For 9 films that contain lithium, GPAW calculations at the r2SCAN level give the work function and surface energy shown below.

```
crystal,crystal structure,film,work function (eV),surface energy (J/m²)
LiCoAs(001),P4/nmm,18.2 Å,2.92,0.43
LiHg(110),CsCl type,4.6 Å,3.33,0.56
LiLu2Pt(110),Heusler,7.2 Å,3.47,1.16
LiMgPdSn(110),F-43m,4.5 Å,3.80,0.85
LiHg3(0001),P6_3/mmc,9.6 Å,3.88,0.47
LiCdPtSn(110),F-43m,4.6 Å,4.14,0.73
LiPd2Ge(110),Heusler,8.5 Å,4.27,0.89
LiGa2Ir(110),Heusler,6.4 Å,4.42,1.08
LiC6(10-10),P6/mmm,7.5 Å,5.69,4.00
```

A higher surface energy tends to go with a larger work function. Compare LiLu2Pt(110) with LiCdPtSn(110). With 1.16 J/m², LiLu2Pt(110) has the higher surface energy (against 0.73 J/m²), yet its work function of 3.47 eV is smaller than the 4.14 eV of LiCdPtSn(110).